This screening covered 10 crystals of two elements. Their density of states near the Fermi level and Fermi velocity were computed with AM05 in Quantum ESPRESSO and are collected in the table. The atomic positions and cell shapes had already been relaxed with PBEsol, not with the method used for these calculations. Keep in mind that the mean atomic mass is taken from the formula and is not an output of the calculations.

```
crystal,structure,DOS within 0.2 eV of the Fermi level (states/eV per atom),mean atomic mass (u),mean Fermi velocity (×10⁵ m/s)
Au3Sn,I4/mmm,0.248,177.4,9.01
HfN,rock salt,0.300,96.2,11.00
MgPb,Pmma,0.415,115.8,11.68
NbMo3,R-3m,0.484,95.2,7.49
SnSb,I-4m2,0.520,120.2,10.29
TiSb,NiAs type,0.893,84.8,2.55
CoCu,WC type,1.062,61.2,3.08
NbO2,fluorite,1.141,41.6,1.95
FePt3,Cu3Au type,1.179,160.3,2.95
ZrCu,CsCl type,1.363,77.4,3.04
```

The highest Fermi velocity in the table, 11.68 ×10⁵ m/s, is found for MgPb. At the other end, NbO2 has the lowest Fermi velocity, 1.95 ×10⁵ m/s. Sorting the table by Fermi velocity shows the density of states near the Fermi level mostly decreasing as the Fermi velocity increases. The rule does not hold for every pair. Although MgPb has the higher Fermi velocity (11.68 ×10⁵ m/s, compared with 9.01 ×10⁵ m/s for Au3Sn), its density of states near the Fermi level of 0.415 states/eV per atom is higher than the 0.248 states/eV per atom of Au3Sn. ZrCu and TiSb also go against the tendency: ZrCu has the higher Fermi velocity (3.04 ×10⁵ m/s against 2.55 ×10⁵ m/s), yet its density of states near the Fermi level is higher than that of TiSb (1.363 states/eV per atom against 0.893 states/eV per atom).